Crystals of two elements and their computed Fermi velocities

We calculated Fermi velocities for 12 crystals of two elements. The method was revPBE, and the program was PySCF. These calculations start from structures already relaxed with PBEsol. The mean atomic mass comes directly from the formula, not from the calculations.

| crystal | mean Fermi velocity (×10⁵ m/s) | mean atomic mass (u) |
|---|---|---|
| SiGe (NiAs type) | 12.0 | 50.4 |
| TaSi2 (I4/mmm) | 7.7 | 79.0 |
| WC (rock salt) | 7.5 | 97.9 |
| InBi (P4/nmm) | 6.9 | 161.9 |
| TaMo3 (P4/mmm) | 6.8 | 117.2 |
| NiTe2 (CdI2 type) | 5.9 | 104.6 |
| WS3 (ReO3 type) | 5.5 | 70.0 |
| WMo3 (P4/mmm) | 4.9 | 117.9 |
| WC (zinc blende) | 4.6 | 97.9 |
| ZrSe2 (fluorite) | 3.5 | 83.1 |
| SmS (rock salt) | 2.1 | 91.2 |
| CeO (rock salt) | 1.1 | 78.1 |

The highest Fermi velocity belongs to SiGe. The lowest belongs to CeO. Between the Fermi velocity and the mean atomic mass, this table shows no clear connection. Consider InBi and TaMo3. Their Fermi velocity is almost equal, at 6.9 ×10⁵ m/s and 6.8 ×10⁵ m/s. Their mean atomic mass is not, at 161.9 u and 117.2 u.